All values in the table were calculated with SCAN in VASP and give the effective hole mass, mean nearest-neighbour distance, density and formation energy of 8 crystals that contain aluminium.

```
crystal            hole mass (mₑ)  mean nearest-neighbour distance (Å)  density (g/cm³)  formation energy (eV/atom)
LuYAl2O6 (P-3m1)              1.3                               1.9226              6.0                     -3.6212
LaLuAl2O6 (P-3m1)             2.0                               1.9348              6.3                     -3.4904
LaMgAlO4 (I4mm)               2.0                               1.8719              5.1                     -2.7839
LaAl2BiO6 (P-3m1)             1.9                               1.9576              6.3                     -2.7435
YAl3InN5 (Imm2)               0.5                               2.0792              5.6                     -1.0858
SrAlSnH (P3m1)                0.2                               2.1855              4.3                     -0.5357
AlGaInAs3 (P3m1)              0.1                               2.4770              4.9                     -0.4078
AlAuAsI (R3m)                 0.3                               2.4602              6.5                     -0.3385
```

The mean effective hole mass is 1.8 mₑ for the 4 crystals that contain oxygen and 0.3 mₑ for the others. A larger mean nearest-neighbour distance mostly goes with a smaller effective hole mass. One exception is LaLuAl2O6, whose mean nearest-neighbour distance (1.9348 Å) is larger than that of LuYAl2O6 (1.9226 Å) while its effective hole mass (2.0 mₑ) is larger than that of LuYAl2O6 (1.3 mₑ).